## A survey of distance to the site's neighbours and change in volume per atom in point defects in crystals that contain selenium

The table below lists the calculated distance to the site's neighbours and change in volume per atom of 11 point defects in crystals that contain selenium, obtained with rVV10 in the unnamed code.

```
crystal       crystal structure                                                                defect  mean distance to neighbours (Å)  change in volume (%)
InSe                        R3m                                                                25% Pd                           2.7464                 -7.11
MoTeSe                    P-6m2                                             N-doped, cell of 24 atoms                           2.0263                 -1.47
AuSe                       C2/m                                             P-doped, cell of 24 atoms                           2.4097                 -1.27
WMo2Te4Se2                P-6m2                                             P-doped, cell of 36 atoms                           2.3940                 -1.13
Ge2SeS                       Pm                                                              12.5% As                           2.5828                 -1.12
Bi3SbTe5Se                  R3m                                            As-doped, cell of 40 atoms                           2.9246                 -0.65
GaGe2SbTe4Se               P3m1                                            Sn-doped, cell of 36 atoms                           3.1460                 -0.21
Ge2SnPbSe4                   Pm  Ga-doped, +2.25% biaxial strain in the (001) plane, cell of 32 atoms                           2.7938                 -0.14
Bi2Se3                     R-3m                                            Sb-doped, cell of 35 atoms                           3.0656                  0.18
In2SeS                      R3m                                            Sb-doped, cell of 32 atoms                           2.7906                  2.42
GaTlSeS                   P-6m2                                                              12.5% Pb                           2.9980                  2.82
```

There is a general trend for the distance to the site's neighbours to be larger where the change in volume per atom is larger. Still, there are departures from the trend, such as P-doped WMo2Te4Se2 and InSe with 25% Pd. Here P-doped WMo2Te4Se2 has the larger change in volume per atom, at -1.13 % against -7.11 %, while its distance to the site's neighbours is smaller, at 2.3940 Å against 2.7464 Å.